The table below lists the mean nearest-neighbour distance and density of 12 crystals of four elements, calculated with GFN1-xTB in tblite 0.8.0. The mean atomic mass follows from the formula alone and is not computed.

\begin{tabular}{lrrr}
\hline
crystal & mean atomic mass (u) & mean nearest-neighbour distance (Å) & density (g/cm³) \\
\hline
Ti4VCrC4 (C2/m) & 34 & 2.0334 & 5.44 \\
Al2In2AsP3 (Pm) & 56 & 2.4592 & 3.93 \\
Ga4SbAs4P (Cm) & 73 & 2.4771 & 4.96 \\
NbWMoS6 (P1) & 63 & 2.4155 & 6.24 \\
AlGa3As2P2 (Cm) & 56 & 2.4276 & 4.09 \\
ScIn6BN8 (P-42m) & 54 & 1.9374 & 6.36 \\
Al2Ga4As3P3 (P1) & 54 & 2.4078 & 3.99 \\
AlGaIn2P4 (P-42m) & 56 & 2.4343 & 3.92 \\
In4SbAs2P (R3m) & 95 & 2.6350 & 5.43 \\
Si2Ge3SnC6 (Cm) & 39 & 1.9425 & 5.33 \\
YGa9In2N12 (P1) & 46 & 2.0062 & 5.76 \\
Ga5InAs3P3 (Pm) & 65 & 2.4441 & 4.61 \\
\hline
\end{tabular}

In general, the larger the mean nearest-neighbour distance, the higher the mean atomic mass, although the trend is not strict. An exception: Ti4VCrC4 has a larger mean nearest-neighbour distance than ScIn6BN8 (2.0334 Å and 1.9374 Å), but the mean atomic mass of Ti4VCrC4, 34 u, is lower than that of ScIn6BN8, 54 u.

The tendency fails for Al2In2AsP3 and NbWMoS6 too. Although the mean nearest-neighbour distance of Al2In2AsP3, 2.4592 Å, is larger than that of NbWMoS6, 2.4155 Å, the mean atomic mass of Al2In2AsP3, 56 u, is lower than that of NbWMoS6, 63 u. The largest mean nearest-neighbour distance in the table belongs to In4SbAs2P, with 2.6350 Å. The smallest belongs to ScIn6BN8, with 1.9374 Å.

Calculations of this type do not establish that all of these crystals can be made, and some have never been more than a model.